**Calculated density of states near the Fermi level, outward shift of the neighbours and maximum shift of a host atom: point defects in crystals that contain tin**

The table below lists the density of states near the Fermi level, outward shift of the neighbours and maximum shift of a host atom of 15 point defects in crystals that contain tin, calculated with LDA in CP2K 2026.2.

```
crystal     crystal structure                                              defect  DOS within 0.4 eV of the Fermi level (states/eV per atom)  mean outward shift of neighbours (Å)  max. shift of a host atom (Å)
GeSn                     P3m1          Sn vacancy (site 1 of 3), cell of 23 atoms                                                       0.21                                 -0.22                            0.5
GeSn3                    P2/m                        Ge vacancy, cell of 31 atoms                                                       0.21                                 -0.52                            2.1
Ag4SnBi                 F-43m                        Sn vacancy, cell of 23 atoms                                                       0.34                                 -0.04                            0.6
Ge2Sn                   P-3m1  Sn-on-Ge antisite (next to 4 Ge), cell of 24 atoms                                                       0.06                                  0.11                            0.1
SnTe2                   Fd-3m                 Sn-on-Te antisite, cell of 24 atoms                                                       0.49                                  0.09                            0.3
TiSnSe4                 P-3m1                        Ti vacancy, cell of 23 atoms                                                       0.31                                 -0.08                            0.6
CdSn5O6                  Pmm2          Sn vacancy (site 3 of 3), cell of 23 atoms                                                       0.16                                  0.22                            0.4
SiGeSn                   P3m1         Sn vacancy (next to 4 Ge), cell of 23 atoms                                                       0.32                                 -0.53                            0.6
Ge3Sn                   P-4m2  Sn-on-Ge antisite (next to 4 Ge), cell of 32 atoms                                                       0.05                                  0.13                            0.1
Si5Ge3SnC3                 Cm          Si vacancy (site 1 of 5), cell of 23 atoms                                                       0.17                                  0.18                            0.9
Si5Ge2SnC4                 Cm           C vacancy (site 2 of 4), cell of 23 atoms                                                       0.17                                  0.07                            0.2
SnO                    P4/nmm                        Sn vacancy, cell of 31 atoms                                                       0.11                                  0.21                            0.2
Si4Ge3Sn                 P3m1          Si vacancy (site 4 of 4), cell of 31 atoms                                                       0.16                                 -0.13                            0.4
SnGeSiC                  P3m1                 Sn-on-Ge antisite, cell of 36 atoms                                                       0.08                                  0.10                            0.1
Ge2Sn3C                  P3m1                  Ge-on-C antisite, cell of 24 atoms                                                       0.11                                  0.26                            0.3
```

The highest density of states near the Fermi level in the table belongs to the Sn-on-Te antisite in SnTe2 and the lowest density of states near the Fermi level to the Sn-on-Ge antisite in Ge3Sn. The density of states near the Fermi level and the maximum shift of a host atom tend to move together in this table, although not every pair of crystals follows the pattern. The Sn-on-Te antisite in SnTe2 and the Si vacancy in Si5Ge3SnC3 go against this tendency. The density of states near the Fermi level is 0.49 states/eV per atom for the Sn-on-Te antisite in SnTe2 and 0.17 states/eV per atom for the Si vacancy in Si5Ge3SnC3, so it is higher for the Sn-on-Te antisite in SnTe2, but the maximum shift of a host atom of the Sn-on-Te antisite in SnTe2 is smaller: 0.3 Å compared with 0.9 Å. Averaged over the 10 crystals that contain germanium, the density of states near the Fermi level comes to 0.15 states/eV per atom. The other crystals average 0.28 states/eV per atom.